The table below lists the mean nearest-neighbour distance, effective electron mass, density and effective hole mass of 10 crystals that contain tellurium, all calculated with optB88-vdW in VASP 6.6.1.

| crystal | structure | mean nearest-neighbour distance (Å) | electron mass (mₑ) | density (g/cm³) | hole mass (mₑ) |
|---|---|---|---|---|---|
| K3NaTe2O8 | P-3m1 | 2.05 | 0.555 | 3.562 | 2.8 |
| Zn4TeSe3 | P-43m | 2.51 | 0.076 | 5.225 | 0.2 |
| AlSiTe | R-3m | 2.52 | 0.385 | 3.660 | 0.3 |
| Mg4TeSe3 | P-43m | 2.62 | 0.212 | 3.392 | 0.5 |
| Al2CuAgTe4 | I-42m | 2.64 | 0.085 | 5.170 | 0.2 |
| AlInCu2Te4 | I-4 | 2.64 | 0.050 | 5.473 | 0.1 |
| NaGa2AgTe4 | I-4 | 2.72 | 0.091 | 4.917 | 0.2 |
| GeSb2Te4 | R-3m | 3.03 | 0.123 | 6.134 | 0.1 |
| GeBi2Te4 | R-3m | 3.07 | 0.128 | 7.112 | 0.1 |
| GeBi3SbTe7 | P3m1 | 3.08 | 0.129 | 7.027 | 0.1 |

On the whole, a larger effective hole mass goes with a lower density in this table. Compared with Mg4TeSe3, K3NaTe2O8 has the larger effective hole mass (2.8 mₑ against 0.5 mₑ). Even so, its density is higher: 3.562 g/cm³ against 3.392 g/cm³.